The table lists the density, formation energy and volume per atom of 6 crystals of space group Pm, calculated with PET-OMat-S+D3(BJ) in UPET 0.3.1. The formula alone fixes the mean atomic mass, so it is not a result of the calculations.

<table>
<tr><th>crystal</th><th>density (g/cm³)</th><th>formation energy (eV/atom)</th><th>volume per atom (Å³)</th><th>mean atomic mass (u)</th></tr>
<tr><td>Bi3SbTe6</td><td>7.536</td><td>−0.1995</td><td>33.369</td><td>151.4</td></tr>
<tr><td>In8Se5S3</td><td>5.165</td><td>−0.5287</td><td>28.323</td><td>88.1</td></tr>
<tr><td>Ga8Se5S3</td><td>4.634</td><td>−0.6128</td><td>23.488</td><td>65.6</td></tr>
<tr><td>Al8Se5S3</td><td>3.128</td><td>−0.7441</td><td>23.453</td><td>44.2</td></tr>
<tr><td>W3MoTe2S6</td><td>7.763</td><td>−0.7343</td><td>19.520</td><td>91.3</td></tr>
<tr><td>W2SeS3</td><td>8.211</td><td>−0.8505</td><td>18.296</td><td>90.5</td></tr>
</table>

In most cases, the crystals with the larger volume per atom also have the higher formation energy. One exception is Al8Se5S3. Its volume per atom is larger than that of W3MoTe2S6, 23.453 Å³ against 19.520 Å³, but its formation energy is lower, −0.7441 eV/atom against −0.7343 eV/atom. In the series Al8Se5S3 −0.7441 eV/atom, Ga8Se5S3 −0.6128 eV/atom, In8Se5S3 −0.5287 eV/atom, one element moves down its group and the formation energy rises at each step.